Crystals that contain arsenic: effective hole mass, effective electron mass and band gap

The table lists effective hole mass, effective electron mass and band gap for 13 crystals that contain arsenic, calculated with PBE+D3 in SIESTA. Relaxation of the structures had been done separately with PBEsol.

| crystal | hole mass (mₑ) | electron mass (mₑ) | band gap (eV) |
|---|---|---|---|
| Ga6SbAs2P3 (Cm) | 0.2 | 0.103 | 0.34 |
| Ga3SbAsP (Cm) | 0.1 | 0.058 | 0.34 |
| Ga3SbAsP (Imm2) | 0.1 | 0.045 | 0.44 |
| GaAs (wurtzite) | 0.1 | 0.038 | 0.62 |
| GaBSbAs (R3m) | 0.2 | 0.297 | 0.78 |
| Al3In2As5 (Imm2) | 0.4 | 0.073 | 0.92 |
| Al3In2As4P (Imm2) | 0.4 | 0.088 | 0.98 |
| Ba2CaAs2 (Cmc2_1) | 0.5 | 0.366 | 1.03 |
| Al3In2As2P3 (Cm) | 0.4 | 0.339 | 1.10 |
| Ga3AsP2 (P3m1) | 0.2 | 0.108 | 1.34 |
| AlGa2As2P (P1) | 0.2 | 0.125 | 1.40 |
| Al3Ga2As3P2 (Imm2) | 0.2 | 0.234 | 1.45 |
| AlAs (wurtzite) | 0.3 | 0.302 | 1.82 |

- The largest effective electron mass in the table belongs to Ba2CaAs2 (0.366 mₑ), the smallest to GaAs (0.038 mₑ).
- A larger effective hole mass mostly goes with a larger effective electron mass in this table.
- Compared with GaBSbAs, Al3In2As5 has a larger effective hole mass (0.4 mₑ against 0.2 mₑ) but a smaller effective electron mass (0.073 mₑ against 0.297 mₑ), contrary to the tendency.
- A second exception is Al3In2As4P against Al3Ga2As3P2: the effective hole mass of Al3In2As4P is larger (0.4 mₑ against 0.2 mₑ), yet its effective electron mass is smaller (0.088 mₑ against 0.234 mₑ).
- Of the crystals listed, 8 contain gallium. Their mean effective electron mass is 0.126 mₑ, against 0.234 mₑ for the others.

Whether each of these crystals can actually be made is not established by calculations of this kind, and some are known only on paper.